Here the calculated work function, mean nearest-neighbour distance and surface energy are shown for 6 films with (10-10) faces. The values come from PBE calculations carried out in Quantum ESPRESSO.

| crystal | crystal structure | film | work function (eV) | mean nearest-neighbour distance (Å) | surface energy (J/m²) |
|---|---|---|---|---|---|
| Ti(10-10) | P6/mmm | 18.5 Å | 3.48 | 2.67 | 2.40 |
| NbN(10-10) | NiAs type | 10.3 Å | 3.70 | 2.17 | 2.22 |
| TaSiC2(10-10) | P6_3mc | 8.3 Å | 4.03 | 1.92 | 1.55 |
| Al3Cu2(10-10) | P-3m1 | 10.8 Å | 4.55 | 2.48 | 1.37 |
| Zn(10-10) | hcp | 13.8 Å | 4.07 | 2.66 | 0.59 |
| PdTe2(10-10) | CdI2 type | 10.6 Å | 4.84 | 2.68 | 0.33 |

As a general tendency, the surface energy and the work function move in opposite directions: crystals whose surface energy is higher usually have a smaller work function. Zn(10-10) and Al3Cu2(10-10) are one counterexample. The surface energy of Al3Cu2(10-10) (1.37 J/m²) is higher than that of Zn(10-10) (0.59 J/m²), but the work function of Al3Cu2(10-10) (4.55 eV) is larger than that of Zn(10-10) (4.07 eV). The surface energy ranges from 0.33 J/m² for PdTe2(10-10) to 2.40 J/m² for Ti(10-10).